**Surface energy and mean nearest-neighbour distance of films with (010) faces**

For 13 films with (010) faces I computed surface energy and mean nearest-neighbour distance at the PET-OMat-S level in UPET. The table gives the values.

```
crystal         crystal structure    film  surface energy (J/m²)  mean nearest-neighbour distance (Å)
Hf2TiMoC4(010)               C2/m   4.7 Å                    3.1                                 2.14
TaW3(010)                    Cmmm   4.5 Å                    2.9                                 2.62
Hf4CN3(010)                  C2/m   6.5 Å                    2.6                                 2.12
NiIrSi2(010)               Pmc2_1  17.9 Å                    2.5                                 2.33
HfTi2N3(010)                 C2/c   9.2 Å                    2.4                                 2.08
CrAlB3(010)                    Cm   8.8 Å                    2.3                                 1.90
TaNbAl6(010)                 C2/m   3.9 Å                    1.8                                 2.65
Si3GeC2(010)                   Cc  10.1 Å                    1.3                                 1.96
TiNbGe4(010)                 Amm2   7.4 Å                    1.3                                 2.61
ZrHfO4(010)                  Cmmm  10.4 Å                    1.1                                 2.04
CuPtSn2(010)                 Pnnm   3.5 Å                    0.8                                 2.63
YNbO4(010)                   Imm2  13.2 Å                    0.8                                 1.96
Ga5Sb4As(010)                  Cm   6.4 Å                    0.5                                 2.60
```

I find the highest surface energy for Hf2TiMoC4(010) (3.1 J/m²) and the lowest for Ga5Sb4As(010) (0.5 J/m²). In this table, knowing the surface energy of a crystal tells me little about its mean nearest-neighbour distance.